For this table I ran GPAW with r2SCAN on 6 crystals that contain oxygen and took their band gap and effective electron mass from the output. All structures had been relaxed with PBEsol first, and I used them as they were.

```
crystal             band gap (eV)  electron mass (mₑ)
Al2O3 (R-3c)                 7.02                0.39
SrMoO4 (I4_1/a)              4.05                2.53
BaSrHfTiO6 (F-43m)           2.96                0.67
LuGa2BiO6 (P4/mmm)           2.57                0.36
LiTa2AuO6 (R3)               1.96                1.07
Sr2NbBiO6 (Pmm2)             1.55                1.85
```

Al2O3 comes out on top in band gap at 7.02 eV, while Sr2NbBiO6 sits at the bottom with 1.55 eV. I looked for a trend between effective electron mass and band gap, but the values look scattered.

Calculations of this kind do not tell us whether all of these crystals can actually be made, and some of them exist only on paper.